### Calculated minimum direct gap, ionisation energy and electron affinity, films with (100) faces

We calculate minimum direct gap, ionisation energy and electron affinity for 9 films with (100) faces with PBEsol, running Quantum ESPRESSO, and list the results below.

| crystal | crystal structure | film | minimum direct gap (eV) | ionisation energy (eV) | electron affinity (eV) |
|---|---|---|---|---|---|
| Si3Ge(100) | Fmm2 | 11.7 Å, H-capped | 0.858 | 4.51 | 3.781 |
| ZrO2(100) | – | 7 Å, O at the surface | 3.468 | 5.89 | 2.473 |
| CsScF4(100) | I-4m2 | 8.1 Å | 6.365 | 8.05 | 1.687 |
| YSc4N5(100) | C2/m | 13.9 Å | 0.250 | 3.85 | 3.601 |
| PbHBrO(100) | Pnma | 3.6 Å | 2.861 | 5.96 | 3.361 |
| SiSn(100) | Ama2 | 6.3 Å, H-capped | 1.291 | 4.77 | 3.476 |
| Ga2InP3(100) | I-4m2 | 5.9 Å | 0.768 | 5.20 | 4.963 |
| AlGa4As5(100) | I-4 | 9.0 Å | 0.910 | 4.88 | 4.082 |
| BaLiTeF(100) | P4/nmm | 6.7 Å | 1.646 | 3.89 | 2.250 |

- The electron affinity spans from 1.687 eV for CsScF4(100) to 4.963 eV for Ga2InP3(100).
- We see a general tendency for a larger electron affinity to go with a smaller minimum direct gap.
- Compare AlGa4As5(100) with YSc4N5(100): the electron affinity of AlGa4As5(100) is larger (4.082 eV against 3.601 eV), and still its minimum direct gap is larger, at 0.910 eV against 0.250 eV.